# Band gap and volume per atom of crystals that contain oxygen

This table lists the band gap and volume per atom of 7 crystals that contain oxygen, which I calculated with AM05 in SIESTA.

```
crystal	band gap (eV)	volume per atom (Å³)
SiO2 (P3_121)	5.80	12.325
MgWO4 (P2/c)	3.21	11.142
ZrTiO4 (Pmma)	2.05	12.840
NiO (R-3m)	0.51	8.725
TaSbO5 (P2/m)	0.24	14.123
Zn2SO (P4/mmm)	0.00	12.858
SiGePb2O8 (P-4m2)	0.00	26.503
```

On the whole, a larger volume per atom goes with a smaller band gap in this table. This does not hold for SiO2 and NiO: SiO2 has the larger volume per atom of the two, 12.325 Å³ against 8.725 Å³, and still the larger band gap, 5.80 eV against 0.51 eV.